Minimum optical phonon frequency, refractive index, lattice parameter a and effective hole mass across crystals of space group P-42_1m

The values in this table are minimum optical phonon frequency, refractive index, lattice parameter a and effective hole mass for 7 crystals of space group P-42_1m, calculated in VASP at the PBEsol level.

```
crystal   min. optical phonon at Γ (cm⁻¹)  long-wavelength refractive index   a (Å)  hole mass (mₑ)
SiGeO4                              185.5                               2.0  4.3182             1.3
HfSnO4                               97.0                               2.1  4.7934             1.7
ZrGeO4                               74.8                               2.2  4.6308             1.9
MgTaNbO6                            -45.8                               2.4  4.7260             2.0
HfTiO4                               74.6                               2.5  4.7036             2.3
TiGeO4                               61.6                               2.5  4.4962             1.6
MgS3                                 69.1                               2.6  6.6412             0.7
```

The highest refractive index in the table belongs to MgS3 (2.6), and the lowest to SiGeO4 (2.0). Crystals with a higher refractive index tend to have a lower minimum optical phonon frequency, though this is a tendency rather than a strict rule. MgS3 and MgTaNbO6 are a case where the trend breaks. Although MgS3 has the higher refractive index, at 2.6 versus 2.4, its minimum optical phonon frequency is higher, at 69.1 cm⁻¹ versus -45.8 cm⁻¹.

If you see a negative number among the phonon frequencies, read it as an imaginary frequency. That tells you the structure is not stable as it stands.